Calculated formation energy, Young's modulus and Debye temperature for crystals that contain calcium

For 11 crystals that contain calcium the calculated formation energy, Young's modulus and Debye temperature are given below. The calculations used SevenNet-l3i5+D3(BJ) and were run in SevenNet 0.13.0. Calculations of this kind do not show whether all of these crystals can be made. Some of them exist only on paper.

| crystal | structure | formation energy (eV/atom) | Young's modulus (GPa) | elastic Debye temperature (K) |
|---|---|---|---|---|
| Ca4BiAsO | Cmcm | -1.67 | 49.24 | 233.30 |
| CaMg4O5 | Immm | -2.82 | 241.07 | 805.13 |
| NaCaBO3 | C2/c | -2.61 | 73.62 | 459.97 |
| CaLiGaAs2 | P3m1 | -0.80 | 59.15 | 279.35 |
| Ca8Bi3AsO2 | Amm2 | -1.63 | 43.23 | 205.04 |
| BaCaSn2O6 | P4/mmm | -2.25 | 213.65 | 512.38 |
| Ca8BiAs3O2 | Amm2 | -1.73 | 72.71 | 309.05 |
| SrCaHf2O6 | Imm2 | -3.48 | 216.80 | 478.33 |
| Ca4HfSn3O12 | P-1 | -2.66 | 207.38 | 530.76 |
| Ca2TiSiO6 | P4/mmm | -3.05 | 301.48 | 825.94 |
| BaCaHf2O6 | P4/mmm | -3.41 | 229.59 | 478.43 |

Of all entries, CaLiGaAs2 shows the highest formation energy (-0.80 eV/atom) and SrCaHf2O6 the lowest (-3.48 eV/atom). On the whole, the Young's modulus falls as the formation energy rises: where the formation energy is higher, the Young's modulus is mostly lower.

CaMg4O5 and SrCaHf2O6 go against this tendency. CaMg4O5 has the higher formation energy (-2.82 eV/atom against -3.48 eV/atom), yet its Young's modulus is higher (241.07 GPa against 216.80 GPa). Averaged over the 4 crystals that contain arsenic, the formation energy is -1.46 eV/atom. For the rest it is -2.90 eV/atom. With formation energies of -2.61 eV/atom and -2.66 eV/atom, NaCaBO3 and Ca4HfSn3O12 are close in formation energy, yet the Young's modulus is 73.62 GPa for NaCaBO3 and 207.38 GPa for Ca4HfSn3O12.